**Calculated shear modulus, bulk modulus and longitudinal speed of sound of crystals of space group I4/mmm**

Here 7 crystals of space group I4/mmm are compared by their shear modulus, bulk modulus and longitudinal speed of sound, each value calculated with PET-OMAD-S as implemented in UPET.

| crystal | shear modulus (GPa) | bulk modulus (GPa) | longitudinal speed of sound (km/s) |
|---|---|---|---|
| V2Ga | 64 | 158 | 5.9 |
| Sr5CaBi2N2 | 42 | 49 | 4.3 |
| ZrTi2C3 | 157 | 236 | 8.9 |
| HfAl3 | 81 | 104 | 5.8 |
| YRu2Ge2 | 56 | 136 | 5.0 |
| SrCo2Si2 | 70 | 88 | 5.7 |
| Ga3InN4 | 121 | 208 | 6.9 |

Reading down the column, ZrTi2C3 has the highest longitudinal speed of sound, 8.9 km/s, and Sr5CaBi2N2 the lowest, 4.3 km/s. As a rule, though not without exceptions, a higher longitudinal speed of sound goes together with a higher shear modulus in this table. Compare V2Ga with HfAl3. With 5.9 km/s against 5.8 km/s, V2Ga has the higher longitudinal speed of sound, and still its shear modulus is lower: 64 GPa against 81 GPa.